Below are the band gap and electron affinity of 8 single layers. Each value comes from an r2SCAN calculation carried out in GPAW. The geometries were taken from an earlier relaxation with PBE, a method different from the one used here.

```
crystal	band gap (eV)	electron affinity (eV)
GeSe2	0.17	5.8
ZrPtS4	1.04	5.3
ZrHfSe2S2	0.86	5.3
Sb2S3	0.91	5.1
ZrHf3Te4Se4	0.47	4.8
Sc2Te3	0.93	4.8
PbBi2Te4	1.32	4.4
GaInS2	2.28	4.3
```

Crystals with a larger band gap tend to have a smaller electron affinity. ZrPtS4 and ZrHf3Te4Se4 provide a counterexample. The band gap of ZrPtS4 is larger (1.04 eV against 0.47 eV), but the electron affinity of ZrPtS4 is larger (5.3 eV against 4.8 eV).